### Comparison of films that contain arsenic by electron affinity, band gap and ionisation energy

Below are the electron affinity, band gap and ionisation energy of 7 films that contain arsenic, obtained from MS2 calculations in GPAW 26.7.0. The crystal structures had been relaxed beforehand with PBEsol.

```json
[
  {"crystal": "In2SbAs(110)", "crystal structure": "–", "film": "9 Å, Sb at the surface", "electron affinity (eV)": 3.9, "band gap (eV)": 0.70, "ionisation energy (eV)": 4.574},
  {"crystal": "Ga3AsP2(100)", "crystal structure": "I-4m2", "film": "3.9 Å", "electron affinity (eV)": 3.5, "band gap (eV)": 1.97, "ionisation energy (eV)": 5.471},
  {"crystal": "Ga2SbAs(110)", "crystal structure": "–", "film": "8 Å, Sb at the surface", "electron affinity (eV)": 4.0, "band gap (eV)": 0.55, "ionisation energy (eV)": 4.557},
  {"crystal": "AlGaAsP(010)", "crystal structure": "Pmc2_1", "film": "13.6 Å", "electron affinity (eV)": 4.1, "band gap (eV)": 1.32, "ionisation energy (eV)": 5.412},
  {"crystal": "InAs(110)", "crystal structure": "zinc blende", "film": "8.6 Å", "electron affinity (eV)": 4.0, "band gap (eV)": 1.07, "ionisation energy (eV)": 5.052},
  {"crystal": "GaAlAs2(010)", "crystal structure": "Cm", "film": "8.0 Å", "electron affinity (eV)": 4.2, "band gap (eV)": 1.27, "ionisation energy (eV)": 5.420},
  {"crystal": "GaAs(110)", "crystal structure": "zinc blende", "film": "16.0 Å", "electron affinity (eV)": 4.1, "band gap (eV)": 1.02, "ionisation energy (eV)": 5.100}
]
```

The lowest ionisation energy, 4.557 eV, belongs to Ga2SbAs(110), and the highest, 5.471 eV, to Ga3AsP2(100). Ordered by band gap, the crystals fall roughly into the same order of ionisation energy. Compared with GaAlAs2(010), AlGaAsP(010) has a larger band gap (1.32 eV against 1.27 eV) but a lower ionisation energy (5.412 eV against 5.420 eV), contrary to the trend.